The following table contains the calculated distance to the site's neighbours and change in volume per atom for 11 point defects in crystals that contain nitrogen. All values were obtained with PET-OMat-S+D3(BJ) in UPET.

```
crystal,crystal structure,defect,mean distance to neighbours (Å),change in volume (%)
InN,zinc blende,"Ge-doped, cell of 32 atoms",1.92,-1.92
NbZn2BiN4,Pm,"Sn-doped, −0.75% biaxial strain in the (010) plane, cell of 32 atoms",2.19,-1.05
Sc4InN5,I4/mmm,"Zn-doped, cell of 50 atoms",2.27,-0.78
YAl2N3,P-3m1,"Ti-doped, cell of 24 atoms",2.12,0.70
ScN,zinc blende,"Pb-doped, cell of 32 atoms",2.22,1.29
SiGe2Sn3N8,Pm,12.5% C,1.93,1.48
Sc4Al3N7,Immm,14.3% C,2.15,1.98
Mg2GeSnN4,Pc,12.5% C,2.13,2.02
GaAlN2,C222,"Hg-doped, −1.5% biaxial strain in the (110) plane, cell of 32 atoms",2.21,2.27
Al2InN3,Cmc2_1,16.7% C,1.97,2.90
Ba3ZnN2O,P4/mmm,"P-doped, cell of 28 atoms",2.13,4.08
```

With 2.27 Å, Zn-doped Sc4InN5 showed the largest distance to the site's neighbours of all entries. At the other end, the distance to the site's neighbours of Ge-doped InN was 1.92 Å. Within this table, the change in volume per atom could not be predicted from the distance to the site's neighbours.

Averaged over the 3 crystals that contain scandium, the distance to the site's neighbours was 2.21 Å, whereas the average over the rest was 2.08 Å. A similar distance to the site's neighbours did not imply a similar change in volume per atom: Ti-doped YAl2N3 (2.12 Å) and P-doped Ba3ZnN2O (2.13 Å) had values of change in volume per atom of 0.70 % and 4.08 %, respectively.